## Band gap and mean nearest-neighbour distance of films with (110) faces that contain oxygen

For 10 films with (110) faces that contain oxygen, the band gap and mean nearest-neighbour distance given here were computed at the PBE level using Quantum ESPRESSO 7.5.

| crystal | crystal structure | film | band gap (eV) | mean nearest-neighbour distance (Å) |
|---|---|---|---|---|
| Mg2Cd3O5(110) | – | 8 Å, Mg at the surface | 0.00 | 2.174 |
| ZnO(110) | rock salt | 4.6 Å | 0.00 | 2.112 |
| MgZnO2(110) | P4/mmm | 4.3 Å | 1.22 | 2.128 |
| Ca4ZnO5(110) | I4/m | 21.1 Å | 2.27 | 2.254 |
| Ga2O3(110) | C2/m | 6.0 Å | 2.28 | 1.856 |
| Ta2O5(110) | Cmmm | 3.7 Å | 2.87 | 1.897 |
| ZrO2(110) | I4_1/amd | 7.1 Å | 3.25 | 2.006 |
| ZrHfO4(110) | I4_1/a | 7.2 Å | 3.64 | 2.023 |
| SiGeO4(110) | C222_1 | 10.2 Å | 3.98 | 1.667 |
| SiO2(110) | C222_1 | 4.4 Å | 5.44 | 1.639 |

There is a general tendency for the band gap to decrease as the mean nearest-neighbour distance increases, with some departures from it. ZrHfO4(110) and Ga2O3(110) run counter to this tendency. ZrHfO4(110) has the larger mean nearest-neighbour distance of the two, 2.023 Å against 1.856 Å, but a larger band gap, 3.64 eV against 2.28 eV. Splitting the table by whether the crystals contain zinc gives mean band gaps of 1.16 eV for those 3 and 3.07 eV for the rest.